Calculated lattice parameter a, maximum zone-centre phonon frequency without LO shift and longitudinal speed of sound for crystals of space group P-4m2 that contain selenium

We take 17 crystals of space group P-4m2 that contain selenium and compare their lattice parameter a, maximum zone-centre phonon frequency without LO shift and longitudinal speed of sound, calculated with PET-OMAD-S using UPET.

```
crystal      a (Å)  max. phonon at Γ, no LO shift (cm⁻¹)  longitudinal speed of sound (km/s)
Cd2TeSe      4.446                                168.21                                3.31
Cd4Te3Se     4.524                                168.94                                3.23
In3CuSb2Se2  4.426                                193.12                                3.55
Zn2TeSe      4.147                                195.10                                3.99
ZnCdSe2      4.122                                201.40                                3.90
ZnCd2HgSe4   4.213                                203.11                                3.49
ZnHgSe2      4.132                                203.68                                3.47
Zn4Te3Se     4.223                                208.45                                3.82
In3AgAs2Se2  4.279                                219.21                                3.71
Hg2SeS       4.241                                225.62                                3.01
CsKMgSe2     4.827                                255.10                                3.36
Cd4Se3S      4.256                                255.28                                3.66
MgHgSe2      4.298                                275.51                                3.36
Zn4Se3S      3.935                                294.63                                4.53
Mg2SeS       4.098                                317.28                                5.01
LiIn3As2Se2  4.251                                343.68                                3.58
Be4Te3Se     3.891                                557.62                                4.88
```

As the lattice parameter a goes up, the longitudinal speed of sound mostly goes down. The trend fails for In3CuSb2Se2 and Hg2SeS. In3CuSb2Se2 leads in lattice parameter a, 4.426 Å to 4.241 Å, and yet its longitudinal speed of sound of 3.55 km/s is higher than the 3.01 km/s of Hg2SeS. For the 4 crystals that contain mercury, the mean longitudinal speed of sound comes to 3.33 km/s. The others average 3.89 km/s. Compare Zn4Te3Se and Hg2SeS: the lattice parameter a is almost equal (4.223 Å against 4.241 Å), the longitudinal speed of sound is not (3.82 km/s against 3.01 km/s). The highest longitudinal speed of sound belongs to Mg2SeS, at 5.01 km/s, and the lowest longitudinal speed of sound to Hg2SeS, at 3.01 km/s.